# Calculated mean nearest-neighbour distance and work function of films with (110) faces

The mean nearest-neighbour distance and work function of 13 films with (110) faces were computed at the PBE level with VASP. The table below gives the results.

| crystal | crystal structure | film | mean nearest-neighbour distance (Å) | work function (eV) |
|---|---|---|---|---|
| Fe2CoNi(110) | P4/mmm | 6.2 Å | 2.41 | 4.77 |
| Co2PdPt(110) | Pmmm | 4.4 Å | 2.52 | 5.11 |
| FePd(110) | P4/mmm | 3.8 Å | 2.54 | 4.62 |
| TiTaRu2(110) | Heusler | 4.4 Å | 2.56 | 4.30 |
| AlInCu(110) | – | 9 Å, In at the surface | 2.62 | 4.41 |
| MnGa(110) | P4/mmm | 7.7 Å | 2.63 | 4.49 |
| LiAg2(110) | – | 7 Å, Ag at the surface | 2.64 | 4.04 |
| Al2AgPd(110) | Heusler | 4.4 Å | 2.67 | 4.56 |
| W(110) | – | 11 Å, W at the surface | 2.71 | 4.75 |
| GaSb(110) | P4/mmm | 11.6 Å | 2.84 | 4.35 |
| Al3In(110) | Pmmm | 9.6 Å | 2.86 | 3.94 |
| SrAg2(110) | Imma | 10.3 Å | 2.97 | 3.16 |
| In3Cd2Te5(110) | – | 11 Å, Cd at the surface | 3.01 | 4.27 |

In3Cd2Te5(110) had the largest mean nearest-neighbour distance, at 3.01 Å, and Fe2CoNi(110) the smallest, at 2.41 Å. Crystals with a larger work function mostly had a smaller mean nearest-neighbour distance. An exception appeared between W(110) and TiTaRu2(110). The work function was 4.75 eV for W(110) and 4.30 eV for TiTaRu2(110), but the mean nearest-neighbour distance was 2.71 Å and 2.56 Å, so the mean nearest-neighbour distance of W(110) was larger.